# Calculated formation energy and elastic constant C44 of crystals that contain silicon

Listed below are 11 crystals that contain silicon together with their formation energy and elastic constant C44, as calculated with PBEsol using the unnamed code.

```
crystal         structure  formation energy (eV/atom)  C44 (GPa)
MoSiGe               I4mm                     -0.3996     182.01
LiIr2Si           Heusler                     -0.6999     126.63
VMoSi2C4             P3m1                      0.0777      60.06
Cu2SiSnP4             I-4                     -0.0840      31.49
VMoSiC               P3m1                     -0.2512     176.37
SiPb6O8             F-43m                     -1.4652      26.98
Si3P4                P31c                     -0.0233      28.10
VRuSi        half-Heusler                     -0.2500      45.14
CaMgSi2Ge2            R3m                     -0.2231      35.47
Co2Ni3Si10         I4/mmm                     -0.5331     107.01
K2La2Si3O10        I4/mmm                     -2.8007      51.71
```

The values in the table reveal no clear connection between elastic constant C44 and formation energy. The elastic constant C44 ranges from 26.98 GPa for SiPb6O8 to 182.01 GPa for MoSiGe. Of the crystals in the table, 3 contain molybdenum. Their mean elastic constant C44 is 139.48 GPa, against 56.57 GPa for the others.